The table lists 10 films that contain bromine. For each crystal it gives the mean nearest-neighbour distance and ionisation energy. All values were calculated with PBEsol in the unnamed code.

<table>
<tr><th>crystal</th><th>crystal structure</th><th>film</th><th>mean nearest-neighbour distance (Å)</th><th>ionisation energy (eV)</th></tr>
<tr><td>RbBrO3(11-20)</td><td>R3m</td><td>9.2 Å</td><td>1.924</td><td>6.7</td></tr>
<tr><td>Mg2BrCl3(11-20)</td><td>P-6m2</td><td>10.8 Å</td><td>2.429</td><td>6.6</td></tr>
<tr><td>LiBr(001)</td><td>rock salt</td><td>10.8 Å</td><td>2.618</td><td>6.6</td></tr>
<tr><td>Ca2BrCl3(11-20)</td><td>P-6m2</td><td>9.4 Å</td><td>2.646</td><td>6.2</td></tr>
<tr><td>PbSbS2Br(100)</td><td>C2/m</td><td>13.7 Å</td><td>2.648</td><td>5.3</td></tr>
<tr><td>Cs2PtBr6(110)</td><td>Fm-3m</td><td>11.3 Å</td><td>2.737</td><td>6.3</td></tr>
<tr><td>Cs2PtI2Br4(110)</td><td>–</td><td>8 Å, I at the surface</td><td>2.773</td><td>5.6</td></tr>
<tr><td>Rb2SiI5Br(100)</td><td>I4mm</td><td>15.8 Å</td><td>2.833</td><td>5.6</td></tr>
<tr><td>Na3I2Br(11-20)</td><td>P-6m2</td><td>8.6 Å</td><td>2.966</td><td>6.2</td></tr>
<tr><td>RbPb2AsBr2(11-20)</td><td>P-6m2</td><td>6.4 Å</td><td>3.019</td><td>4.4</td></tr>
</table>

The ionisation energy ranges from 4.4 eV to 6.7 eV. The low end is RbPb2AsBr2(11-20). The high end is RbBrO3(11-20). Crystals with a larger mean nearest-neighbour distance mostly have a lower ionisation energy. This is a tendency, not a strict rule. Na3I2Br(11-20) and PbSbS2Br(100) go against this tendency. Na3I2Br(11-20) has the larger mean nearest-neighbour distance, 2.966 Å against 2.648 Å. Yet its ionisation energy is higher, 6.2 eV against 5.3 eV.